Computed density of states near the Fermi level, volume per atom and density for crystals that contain lead

The density of states near the Fermi level, volume per atom and density of 7 crystals that contain lead are listed in the table below. All values were calculated at the PBEsol level with VASP.

| crystal | structure | DOS within 0.2 eV of the Fermi level (states/eV per atom) | volume per atom (Å³) | density (g/cm³) |
|---|---|---|---|---|
| RuPbO3 | Cmcm | 0.54 | 12.16 | 9.7 |
| Ag3Au3Pb2 | R3m | 0.27 | 19.48 | 14.2 |
| GaPb | C2/m | 0.41 | 24.09 | 9.5 |
| Si3Pb | R3m | 0.12 | 24.28 | 5.0 |
| ZnPbTe2 | I4/mcm | 0.50 | 27.19 | 8.1 |
| CaZr2Pb2 | P4/nmm | 1.27 | 27.81 | 7.6 |
| CaSnPb2 | P4/mmm | 0.35 | 27.85 | 8.5 |

For the crystals in the table, the density of states near the Fermi level gives no clear indication of the volume per atom. Of all entries, CaZr2Pb2 shows the highest density of states near the Fermi level (1.27 states/eV per atom) and Si3Pb the lowest (0.12 states/eV per atom).